Calculated ionisation energy and band gap of films with (100) faces that contain oxygen

The following 9 films with (100) faces that contain oxygen are shown with ionisation energy and band gap. The calculations used r2SCAN+rVV10 and were run in the unnamed code. The structures were not relaxed with the method used here. They were relaxed with PBEsol first.

| crystal | crystal structure | film | ionisation energy (eV) | band gap (eV) |
|---|---|---|---|---|
| SrYCoO4(100) | I4mm | 3.7 Å | 3.60 | 1.1 |
| Mg4ZnO5(100) | C2/m | 12.9 Å | 4.42 | 0.5 |
| AlIn2Cu3O6(100) | C2/m | 10.1 Å | 4.99 | 0.6 |
| TaCrO4(100) | Pmn2_1 | 9.1 Å | 5.52 | 1.0 |
| TiVO4(100) | P-42_1m | 9.1 Å | 5.79 | 0.3 |
| Zr3S2O4(100) | – | 8 Å, S at the surface | 6.89 | 1.7 |
| SiGeN2O(100) | P2_1 | 9.6 Å | 7.04 | 3.4 |
| HfO2(100) | Pca2_1 | 7.8 Å | 7.53 | 4.5 |
| ZrO2(100) | – | 8 Å, O at the surface | 7.65 | 4.0 |

The ionisation energy ranges from 3.60 eV for SrYCoO4(100) to 7.65 eV for ZrO2(100). Most pairs of crystals follow one pattern. The one with the higher ionisation energy also has the larger band gap. Not every pair fits. For TiVO4(100) the ionisation energy is 5.79 eV, for SrYCoO4(100) it is 3.60 eV, so TiVO4(100) has the higher ionisation energy. Its band gap, 0.3 eV, is still smaller than that of SrYCoO4(100), 1.1 eV.